# Band gap on the k-point mesh, formation energy and net spin moment per atom of crystals that contain zinc

This table covers 9 crystals that contain zinc. Their band gap on the k-point mesh, formation energy and net spin moment per atom were calculated with PBE+U using VASP 6.6.1. Gaps under 0.1 eV are given as zero.

```
crystal      structure  gap on the k-point mesh (eV)  formation energy (eV/atom)  net moment per atom (μB)
BaGdZn            Pnma                           0.0                      -0.019                     2.639
LiMn3Zn2O8        C2/c                           0.4                      -1.955                     0.714
Mn3ZnAg4O8        C2/m                           0.0                      -1.260                     0.688
Li4ZnCr3O8        R-3m                           0.0                      -2.230                     0.500
Zn4GaFeO7     P6_3/mmc                           1.3                      -1.834                     0.385
Nb2Mn2Zn2O9      P-3c1                           2.0                      -2.444                     0.000
Sr2Zn2CoF10       C2/m                           3.6                      -3.161                     0.000
Zn3FeBiO6           Cm                           0.9                      -1.665                     0.000
K2Zn2Ni4O7    P4_2/mnm                           1.7                      -1.343                     0.000
```

The band gap on the k-point mesh and the net spin moment per atom mostly move in opposite directions in this table. Compared with Li4ZnCr3O8, LiMn3Zn2O8 has a larger band gap on the k-point mesh, 0.4 eV against 0.0 eV. Even so, its net spin moment per atom of 0.714 μB is larger than that of Li4ZnCr3O8, 0.500 μB.